### Computed ionisation energy, minimum direct gap, electron affinity and surface energy of films with (11-20) faces that contain oxygen

The table lists 9 films with (11-20) faces that contain oxygen with their ionisation energy, minimum direct gap, electron affinity and surface energy. All values were calculated with LDA in VASP.

```
crystal           crystal structure    film  ionisation energy (eV)  minimum direct gap (eV)  electron affinity (eV)  surface energy (J/m²)
ScAlO3(11-20)                   R-3  10.0 Å                     6.7                      3.7                   3.016                    1.8
ScZnAlO4(11-20)                 R3m   6.4 Å                     6.4                      3.3                   3.171                    1.4
MgSiO3(11-20)                   R-3   7.1 Å                     6.9                      3.6                   3.383                    1.8
ScInCdO4(11-20)                 R3m   8.5 Å                     5.7                      1.6                   4.148                    1.2
LiNbO3(11-20)                   R3c   7.6 Å                     7.4                      2.6                   4.777                    1.5
AlGaO3(11-20)                   R3c   7.3 Å                     7.3                      2.3                   5.001                    2.1
GaAgO2(11-20)                  P3m1   7.7 Å                     6.2                      0.9                   5.421                    0.1
MgSnO3(11-20)                   R-3  10.5 Å                     7.1                      1.4                   5.691                    1.8
Li2NbBiO6(11-20)                R-3   7.7 Å                     7.3                      1.1                   6.208                    1.3
```

The minimum direct gap ranges from 0.9 eV for GaAgO2(11-20) to 3.7 eV for ScAlO3(11-20). The electron affinity and the minimum direct gap tend to move in opposite directions. Where the electron affinity is larger, the minimum direct gap is mostly smaller. Against the trend, the minimum direct gap of MgSiO3(11-20) is larger than that of ScZnAlO4(11-20), at 3.6 eV against 3.3 eV. This holds although the electron affinity of MgSiO3(11-20) is larger, at 3.383 eV against 3.171 eV. A mean minimum direct gap of 3.1 eV holds for the 3 crystals that contain aluminium. The remaining crystals give a mean of 1.9 eV.